# Calculated lattice parameter c and volume per atom of crystals of space group Pc that contain phosphorus

Listed below are 6 crystals of space group Pc that contain phosphorus together with their lattice parameter c and volume per atom, as calculated with PBE in GPAW.

| crystal | c (Å) | volume per atom (Å³) |
|---|---|---|
| TaNbP2 | 6.178 | 15.95 |
| Ta2AsP | 6.264 | 16.78 |
| TaNbAsP | 6.261 | 16.80 |
| Nb2AsP | 6.270 | 16.82 |
| Al4As3P | 6.950 | 22.88 |
| Ga4As3P | 6.987 | 23.27 |

The lattice parameter c and the volume per atom broadly go together: where the lattice parameter c is larger, the volume per atom is usually larger as well. The tendency breaks down for Ta2AsP and TaNbAsP: Ta2AsP has the larger lattice parameter c of the two (6.264 Å against 6.261 Å), yet its volume per atom (16.78 Å³) is smaller than that of TaNbAsP (16.80 Å³). In this set, no crystal exceeds Ga4As3P in volume per atom (23.27 Å³), and none falls below TaNbP2 (15.95 Å³).